For 8 crystals that contain bismuth, the effective electron mass and band gap given below were calculated at the revTPSS level using VASP. The crystal structures had been relaxed beforehand with r2SCAN.

| crystal | structure | electron mass (mₑ) | band gap (eV) |
|---|---|---|---|
| Li2TaBiO6 | R3 | 0.72 | 1.836 |
| Cd2BiSbO6 | R3 | 0.76 | 1.791 |
| Sc2AlBiO6 | R3 | 0.86 | 2.564 |
| LaIn4Bi3O12 | Pm | 0.96 | 2.857 |
| LaIn2BiO6 | Pmn2_1 | 1.03 | 2.914 |
| La3In4BiO12 | Pm | 1.12 | 2.982 |
| AlFe2BiO6 | R3 | 1.61 | 0.742 |
| LiTiSnBiO6 | R3 | 2.89 | 2.316 |

For these crystals, effective electron mass and band gap vary largely independently of one another. In terms of effective electron mass, LiTiSnBiO6 (2.89 mₑ) and Li2TaBiO6 (0.72 mₑ) mark the two ends of the range.